# Calculated formation energy and density of states near the Fermi level for crystals of four elements

The formation energy and density of states near the Fermi level given here for 11 crystals of four elements were obtained by calculation, using PBE as implemented in CP2K. Please keep in mind that the mean atomic mass follows from the formula alone and did not come out of the calculations. Whether each of these crystals can be made is not something these calculations can show. Some exist only on paper.

```
crystal             formation energy (eV/atom)  mean atomic mass (u)  DOS within 0.2 eV of the Fermi level (states/eV per atom)
Zr2Pb2I3N3 (Pmm2)                       -0.413                 102.0                                                        0.4
Ta2RuCN2 (Cm)                           -0.484                  83.8                                                        0.3
Ta2MoCN2 (Amm2)                         -0.828                  83.0                                                        0.2
Ni2Pt2MoSi4 (P3m1)                      -0.158                  79.5                                                        0.7
CoNiIr2Si4 (Pm)                         -0.580                  76.8                                                        0.3
VNiIr2Si4 (P4/mmm)                      -0.349                  75.8                                                        0.4
GaInBAs3 (P3m1)                          0.082                  70.0                                                        0.1
TaCrMoC3 (P3m1)                         -0.185                  60.8                                                        0.5
HfTi3P3C (R3m)                          -1.037                  53.4                                                        0.5
ZrTi2WN4 (P-3m1)                        -1.156                  53.4                                                        0.6
Al3CoNiCu (P3m1)                        -0.465                  43.7                                                        0.4
```

In this table, the mean atomic mass and the formation energy show no clear relation to each other. The 4 crystals that contain nitrogen have a mean formation energy of -0.720 eV/atom, and the others one of -0.385 eV/atom. GaInBAs3 has the highest formation energy in this set, 0.082 eV/atom, while ZrTi2WN4 has the lowest, -1.156 eV/atom.